# Calculated density and volume per atom for crystals of space group P6_3mc that contain selenium

Calculations with SevenNet-l3i5 in SevenNet gave the density and volume per atom of the 8 crystals of space group P6_3mc that contain selenium listed here. Mean atomic masses were taken from the formulas and did not come from the calculations.

```
crystal   density (g/cm³)  volume per atom (Å³)  mean atomic mass (u)
ZnSe                  5.1                 23.68                 72.18
Mg2SeS                2.7                 24.99                 39.91
Hg2SeS                7.3                 28.97                128.05
Cd3Te2Se              5.4                 34.31                111.90
MgHgSe2               5.5                 29.05                 95.71
Zn2SeS                4.6                 21.95                 60.45
Zn3SeS2               4.4                 21.41                 56.54
MgCd2Se3              4.6                 28.99                 81.01
```

A higher mean atomic mass generally went together with a higher density. Cd3Te2Se was an exception when compared with MgHgSe2. Its mean atomic mass was higher, 111.90 u against 95.71 u, and yet its density was lower, 5.4 g/cm³ against 5.5 g/cm³. Of the entries, 3 contain magnesium. Their mean density was 4.3 g/cm³, compared with 5.4 g/cm³ for the others. Of all entries, the density of Hg2SeS was highest (7.3 g/cm³), and that of Mg2SeS was lowest (2.7 g/cm³).